# A table of effective electron mass and birefringence for crystals of space group P-3m1 that contain oxygen

Each row of the table below is one of 20 crystals of space group P-3m1 that contain oxygen. The columns give the effective electron mass and birefringence, which we calculated with PBEsol in VASP.

```json
[
  {"crystal": "LaAlO3", "electron mass (mₑ)": 0.425, "birefringence, extraordinary less ordinary index": -0.1663},
  {"crystal": "K2Al2Sb2O7", "electron mass (mₑ)": 0.683, "birefringence, extraordinary less ordinary index": -0.1201},
  {"crystal": "ScAl2GaO6", "electron mass (mₑ)": 0.426, "birefringence, extraordinary less ordinary index": -0.0947},
  {"crystal": "ScAl3O6", "electron mass (mₑ)": 1.892, "birefringence, extraordinary less ordinary index": -0.0748},
  {"crystal": "ScAl2InO6", "electron mass (mₑ)": 0.433, "birefringence, extraordinary less ordinary index": -0.0682},
  {"crystal": "Al2GaInO6", "electron mass (mₑ)": 0.277, "birefringence, extraordinary less ordinary index": -0.0675},
  {"crystal": "YAl2InO6", "electron mass (mₑ)": 0.400, "birefringence, extraordinary less ordinary index": -0.0519},
  {"crystal": "LaScO3", "electron mass (mₑ)": 1.661, "birefringence, extraordinary less ordinary index": -0.0512},
  {"crystal": "LuYAl2O6", "electron mass (mₑ)": 0.379, "birefringence, extraordinary less ordinary index": -0.0498},
  {"crystal": "Lu2O3", "electron mass (mₑ)": 0.390, "birefringence, extraordinary less ordinary index": -0.0350},
  {"crystal": "BaLi2MgP2O8", "electron mass (mₑ)": 0.539, "birefringence, extraordinary less ordinary index": -0.0224},
  {"crystal": "Sr3HfTi2O9", "electron mass (mₑ)": 0.590, "birefringence, extraordinary less ordinary index": -0.0081},
  {"crystal": "YGa2InO6", "electron mass (mₑ)": 0.292, "birefringence, extraordinary less ordinary index": -0.0048},
  {"crystal": "Ba3ZrTi2O9", "electron mass (mₑ)": 0.584, "birefringence, extraordinary less ordinary index": -0.0041},
  {"crystal": "BaSr2Ti3O9", "electron mass (mₑ)": 0.548, "birefringence, extraordinary less ordinary index": -0.0035},
  {"crystal": "Ca2MgO3", "electron mass (mₑ)": 0.657, "birefringence, extraordinary less ordinary index": -0.0026},
  {"crystal": "BaSr2O3", "electron mass (mₑ)": 0.522, "birefringence, extraordinary less ordinary index": -0.0025},
  {"crystal": "La2SO2", "electron mass (mₑ)": 0.930, "birefringence, extraordinary less ordinary index": 0.0093},
  {"crystal": "K3NaS2O8", "electron mass (mₑ)": 0.512, "birefringence, extraordinary less ordinary index": 0.0143},
  {"crystal": "Mg2SiO4", "electron mass (mₑ)": 0.403, "birefringence, extraordinary less ordinary index": 0.0260}
]
```

Sorting the crystals by effective electron mass did not put the birefringence in any clear order. Of all the crystals, ScAl3O6 had the largest effective electron mass (1.892 mₑ), while Al2GaInO6 had the smallest (0.277 mₑ). The mean effective electron mass was 1.103 mₑ for the 4 crystals that contain scandium and 0.508 mₑ for all the others.

Whether all of these crystals can be made was not something these calculations revealed. Some of them are found only on paper.